We now look at 9 silicon vacancies. Their outward shift of the neighbours and defect formation energy, as given below, come from PBEsol calculations carried out in VASP.

| crystal | crystal structure | defect | mean outward shift of neighbours (Å) | defect formation energy (eV) |
|---|---|---|---|---|
| Si3GeO8 | C2 | Si vacancy (site 1 of 2), cell of 23 atoms | -0.23 | 16.0 |
| ZrHfTi2Si8 | Pm | Si vacancy (site 6 of 8), cell of 23 atoms | -0.04 | 1.4 |
| WMoSi4 | C2/m | Si vacancy (next to 2 Mo, 5 Si and 3 W), cell of 35 atoms | -0.03 | 3.0 |
| Ba3Si4 | P4_2/mnm | Si vacancy (3-fold site), cell of 27 atoms | 0.00 | 0.1 |
| CoIrSi4 | R-3m | Si vacancy (10-fold site), cell of 23 atoms | 0.01 | 2.6 |
| Ni3Si | P4/mmm | Si vacancy, +2% biaxial strain in the (001) plane, cell of 31 atoms | 0.01 | 4.1 |
| HfTaSi2 | P4/mmm | Si vacancy (next to 4 Hf and 2 Ta), cell of 31 atoms | 0.03 | 1.8 |
| ZnSiO3 | Imm2 | Si vacancy (site 2 of 2), cell of 29 atoms | 0.22 | 12.6 |
| TaSiC2 | P3m1 | Si vacancy (site 4 of 4), cell of 47 atoms | 0.29 | 7.2 |

We find no clear connection between the defect formation energy and the outward shift of the neighbours in these crystals. For the outward shift of the neighbours, the two extremes are the Si vacancy in TaSiC2, at 0.29 Å, and the Si vacancy in Si3GeO8, at -0.23 Å.